For 6 crystals that contain nitrogen I give here the density of states near the Fermi level, density, mean nearest-neighbour distance and Fermi velocity. The values come from my own calculations with TM, run in VASP 6.6.1.

| crystal | DOS within 0.2 eV of the Fermi level (states/eV per atom) | density (g/cm³) | mean nearest-neighbour distance (Å) | mean Fermi velocity (×10⁵ m/s) |
|---|---|---|---|---|
| VMoN2 (P-6m2) | 0.479 | 7.8 | 2.11 | 4.248 |
| WMoN2 (P-6m2) | 0.536 | 12.5 | 2.17 | 6.179 |
| TiNbN2 (Pmm2) | 0.625 | 6.8 | 2.18 | 2.785 |
| NbMoN2 (P-6m2) | 0.461 | 8.6 | 2.20 | 4.765 |
| TaMoN2 (P-6m2) | 0.466 | 12.1 | 2.20 | 4.657 |
| HfNbN2 (Pmm2) | 0.551 | 11.0 | 2.25 | 3.293 |

The highest Fermi velocity in the table belongs to WMoN2 (6.179 ×10⁵ m/s), the lowest to TiNbN2 (2.785 ×10⁵ m/s). I see a general tendency for the density to be higher in crystals whose Fermi velocity is higher.

VMoN2 has a higher Fermi velocity than HfNbN2 (4.248 ×10⁵ m/s against 3.293 ×10⁵ m/s), yet its density is lower: 7.8 g/cm³ against 11.0 g/cm³. The Fermi velocity changes direction along the series VMoN2 4.248 ×10⁵ m/s, NbMoN2 4.765 ×10⁵ m/s, TaMoN2 4.657 ×10⁵ m/s, in which only one element moves down its group. Taking only the 3 crystals that contain niobium, I get a mean Fermi velocity of 3.614 ×10⁵ m/s. For the rest the mean is 5.028 ×10⁵ m/s.